Point defects in crystals that contain selenium: gap between filled and empty levels and maximum atomic spin moment

We calculated the gap between filled and empty levels and maximum atomic spin moment of 7 point defects in crystals that contain selenium with PBE0, using VASP 6.6.1, and list them in the table. All structures had been relaxed with PBE+D3(BJ) before the properties were calculated with a different method.

```json
[
  {"crystal": "ZrSe2", "crystal structure": "CdI2 type", "defect": "Se vacancy, cell of 26 atoms", "gap between filled and empty levels (eV)": 1.24, "max. spin moment of an atom (μB)": 0.22},
  {"crystal": "SbSeI", "crystal structure": "Pnma", "defect": "Se-on-I antisite, cell of 36 atoms", "gap between filled and empty levels (eV)": 0.93, "max. spin moment of an atom (μB)": 0.36},
  {"crystal": "BiSbSe3", "crystal structure": "R3m", "defect": "Ge-doped, cell of 35 atoms", "gap between filled and empty levels (eV)": 0.71, "max. spin moment of an atom (μB)": 0.06},
  {"crystal": "WSeS", "crystal structure": "P-6m2", "defect": "W vacancy (next to 6 Se), cell of 23 atoms", "gap between filled and empty levels (eV)": 0.67, "max. spin moment of an atom (μB)": 0.00},
  {"crystal": "AlPSe2S2", "crystal structure": "P-4", "defect": "P vacancy, cell of 23 atoms", "gap between filled and empty levels (eV)": 0.62, "max. spin moment of an atom (μB)": 0.16},
  {"crystal": "Ga3InSe4", "crystal structure": "P3m1", "defect": "In vacancy, cell of 31 atoms", "gap between filled and empty levels (eV)": 0.00, "max. spin moment of an atom (μB)": 0.23},
  {"crystal": "W2SeS3", "crystal structure": "Pmn2_1", "defect": "I-doped, cell of 24 atoms", "gap between filled and empty levels (eV)": 0.00, "max. spin moment of an atom (μB)": 0.26}
]
```

Sorting the crystals by maximum atomic spin moment leaves their gap between filled and empty levels without any recognisable pattern.